### Crystals that contain carbon: basal-plane product of resistivity and mean free path and density

We calculate the basal-plane product of resistivity and mean free path and density of 9 crystals that contain carbon with PBEsol, using GPAW, and collect the results in the table below.

| crystal | structure | basal-plane product of resistivity and mean free path (×10⁻¹⁶ Ω m²) | density (g/cm³) |
|---|---|---|---|
| HfTaCN | P3m1 | 28.3 | 14.239 |
| W2MoC3 | P-6m2 | 19.4 | 13.508 |
| HfTiWC3 | P3m1 | 14.2 | 11.478 |
| HfMoCO | P3m1 | 16.6 | 11.215 |
| Hf2PC | R-3m | 10.2 | 11.198 |
| HfMoPC | P3m1 | 12.7 | 9.784 |
| ZrHfAsC | P4/mmm | 12.8 | 9.150 |
| NbC | WC type | 6.5 | 7.709 |
| NbSiC2 | P3m1 | 12.1 | 4.978 |

In most cases, a larger basal-plane product of resistivity and mean free path goes together with a higher density. The tendency does not hold for ZrHfAsC and Hf2PC. With 12.8 ×10⁻¹⁶ Ω m² against 10.2 ×10⁻¹⁶ Ω m², ZrHfAsC has the larger basal-plane product of resistivity and mean free path, yet its density (9.150 g/cm³) is lower than that of Hf2PC (11.198 g/cm³). The basal-plane product of resistivity and mean free path ranges from 6.5 ×10⁻¹⁶ Ω m² for NbC to 28.3 ×10⁻¹⁶ Ω m² for HfTaCN.